Values of ionisation energy, mean nearest-neighbour distance, electron affinity and band gap in a set of single layers that contain chlorine

All entries in the table come from rev-vdW-DF2 calculations in VASP and give the ionisation energy, mean nearest-neighbour distance, electron affinity and band gap of 6 single layers that contain chlorine.

| crystal | ionisation energy (eV) | mean nearest-neighbour distance (Å) | electron affinity (eV) | band gap (eV) |
|---|---|---|---|---|
| Ni2BrCl3 | 6.39 | 2.408 | 5.65 | 0.74 |
| Cr3AlCl4O4 | 5.84 | 2.073 | 4.96 | 0.88 |
| In2SbCl | 4.80 | 2.898 | 3.88 | 0.92 |
| MnSnCl6 | 6.57 | 2.479 | 5.40 | 1.16 |
| MnCl2 | 6.42 | 2.531 | 4.89 | 1.53 |
| PbCl2 | 7.53 | 2.920 | 4.47 | 3.06 |

Crystals with a larger mean nearest-neighbour distance tend to have a smaller electron affinity. Exceptions exist. One is Ni2BrCl3, whose mean nearest-neighbour distance of 2.408 Å is larger than the 2.073 Å of Cr3AlCl4O4, while its electron affinity of 5.65 eV is larger than the 4.96 eV of Cr3AlCl4O4.